**Table of elastic constant C44, elastic constant C11, effective electron mass and shear modulus for crystals of space group P4/mmm**

For 11 crystals of space group P4/mmm, the elastic constant C44, elastic constant C11, effective electron mass and shear modulus were calculated with PBEsol using GPAW and are given below.

| crystal | C44 (GPa) | C11 (GPa) | electron mass (mₑ) | shear modulus (GPa) |
|---|---|---|---|---|
| CsRbF2 | 5 | 50.3 | 0.4 | 12.81 |
| Cs2NaLaCl6 | 7 | 28.6 | 2.7 | 9.72 |
| KAgCl2 | 7 | 46.9 | 0.3 | 11.52 |
| NaAgCl2 | 10 | 57.4 | 0.3 | 13.10 |
| LiAgCl2 | 11 | 64.5 | 0.3 | 13.27 |
| CsGeI2F | 15 | 58.1 | 0.1 | 15.47 |
| CaZrSeO2 | 28 | 316.5 | 0.4 | 59.14 |
| SrMgS2 | 30 | 110.3 | 0.2 | 38.78 |
| KLaSn2O6 | 78 | 297.4 | 0.2 | 89.03 |
| BaSrZr2O6 | 78 | 325.4 | 0.5 | 95.11 |
| YScAl2O6 | 123 | 411.1 | 0.7 | 135.22 |

As a rule, crystals whose shear modulus is higher also have a higher elastic constant C11. The tendency is not followed by CsGeI2F and LiAgCl2. Although the shear modulus of CsGeI2F is higher (15.47 GPa against 13.27 GPa), its elastic constant C11 is lower than that of LiAgCl2 (58.1 GPa against 64.5 GPa). The 4 crystals that contain oxygen have a mean elastic constant C11 of 337.6 GPa, against 59.4 GPa for the remaining ones. Whether each of these crystals can actually be made is not established by such calculations. Some of them are known only on paper.